**Minimum direct gaps for crystals that contain oxygen**

This table holds calculated minimum direct gaps for 8 crystals that contain oxygen. The method was HSEsol, and the program was the unnamed code. Relaxation of the structures preceded these runs and used PBE. Mean atomic mass comes from the formula, not from the calculations.

```
crystal          structure  mean atomic mass (u)  minimum direct gap (eV)
AlBO3                 R-3c                  17.2                      7.8
NbAlO4                C2/m                  30.6                      5.3
Mg4ZnO5               I4/m                  24.3                      5.3
ScGa3O6                 Cm                  35.0                      4.2
NaNbO3    cubic perovskite                  32.8                      3.7
Si2SnCO8              Cmmm                  26.2                      3.6
MgIn2O4             spinel                  45.4                      3.2
KLaSn2O6             Fm-3m                  51.1                      2.7
```

The minimum direct gap spans from 2.7 eV for KLaSn2O6 to 7.8 eV for AlBO3. A larger minimum direct gap usually goes with a lower mean atomic mass in this table. Not all pairs follow the trend. ScGa3O6 has a larger minimum direct gap than Si2SnCO8 (4.2 eV vs. 3.6 eV). Its mean atomic mass is higher, though: 35.0 u vs. 26.2 u.